**Table of volume per atom and minimum optical phonon frequency for crystals that contain silicon**

In the table I have put together the volume per atom and minimum optical phonon frequency of 11 crystals that contain silicon. I calculated every value myself in the unnamed plane-wave code at the PBEsol level.

```json
[
  {"crystal": "HfSi2Ge3 (I-4m2)", "volume per atom (Å³)": 23.4, "min. optical phonon at Γ (cm⁻¹)": -32.0},
  {"crystal": "SiGe9 (R3m)", "volume per atom (Å³)": 22.5, "min. optical phonon at Γ (cm⁻¹)": 45.3},
  {"crystal": "Si3Ge11 (R3m)", "volume per atom (Å³)": 22.1, "min. optical phonon at Γ (cm⁻¹)": 38.5},
  {"crystal": "Si14SnPb (P-42m)", "volume per atom (Å³)": 21.8, "min. optical phonon at Γ (cm⁻¹)": 62.3},
  {"crystal": "Si7Sn (R3m)", "volume per atom (Å³)": 21.6, "min. optical phonon at Γ (cm⁻¹)": 58.5},
  {"crystal": "HfPtRuSi2 (I-4m2)", "volume per atom (Å³)": 15.2, "min. optical phonon at Γ (cm⁻¹)": 83.8},
  {"crystal": "TiPdSi2 (Pmc2_1)", "volume per atom (Å³)": 14.5, "min. optical phonon at Γ (cm⁻¹)": 91.7},
  {"crystal": "HfNiRuSi2 (I-4m2)", "volume per atom (Å³)": 14.1, "min. optical phonon at Γ (cm⁻¹)": 116.4},
  {"crystal": "Ru4Si3Sn (R3)", "volume per atom (Å³)": 14.0, "min. optical phonon at Γ (cm⁻¹)": 135.7},
  {"crystal": "NbMoSi4 (C2/m)", "volume per atom (Å³)": 13.9, "min. optical phonon at Γ (cm⁻¹)": 196.1},
  {"crystal": "WSiO4 (Cmmm)", "volume per atom (Å³)": 9.3, "min. optical phonon at Γ (cm⁻¹)": 136.3}
]
```

Crystals with a larger volume per atom mostly have a lower minimum optical phonon frequency, though this is a tendency and not a strict rule. For SiGe9 and Si3Ge11, the relation is reversed. The volume per atom of SiGe9 is larger (22.5 Å³ against 22.1 Å³), but its minimum optical phonon frequency is higher (45.3 cm⁻¹ against 38.5 cm⁻¹). The 3 crystals that contain germanium have a mean minimum optical phonon frequency of 17.3 cm⁻¹, while the others have a mean of 110.1 cm⁻¹.

In the table, a negative frequency stands for an imaginary one, which means the structure is not stable in this form.